# Computed values of maximum atomic spin moment, work function and density of states near the Fermi level for films with (010) faces

For 8 films with (010) faces, the maximum atomic spin moment, work function and density of states near the Fermi level given below were calculated with PBE, using VASP. These calculations used structures relaxed in advance with PBEsol.

\begin{tabular}{lrrrrr}
\hline
crystal & crystal structure & film & max. spin moment of an atom (μB) & work function (eV) & DOS within 0.2 eV of the Fermi level (states/eV per atom) \\
\hline
NaMnH4(010) & Cmmm & 10.2 Å & 2.88 & 4.477 & 0.22 \\
FeCoNi(010) & Imm2 & 5.3 Å & 2.86 & 4.668 & 1.25 \\
Fe3Co5Ni5Ru2(010) & – & 9 Å, Ru at the surface & 2.62 & 4.919 & 1.35 \\
MnFe2Ni3B6(010) & – & 9 Å, Mn at the surface & 2.05 & 4.990 & 0.44 \\
AlCo2Ir(010) & Immm & 6.1 Å & 1.79 & 4.856 & 0.98 \\
Nb5Mn3Cr2(010) & – & 11 Å, Cr at the surface & 1.71 & 4.554 & 1.07 \\
FeTe2(010) & – & 9 Å, Te at the surface & 1.48 & 4.691 & 0.94 \\
Fe3Te4Se2(010) & – & 9 Å, Se at the surface & 1.28 & 4.851 & 0.75 \\
\hline
\end{tabular}

The maximum atomic spin moment ranges from 1.28 μB for Fe3Te4Se2(010) to 2.88 μB for NaMnH4(010). No clear relation between the maximum atomic spin moment and the work function is apparent in the table. For the 3 crystals that contain nickel, the maximum atomic spin moment averages 2.51 μB. The remaining crystals average 1.83 μB.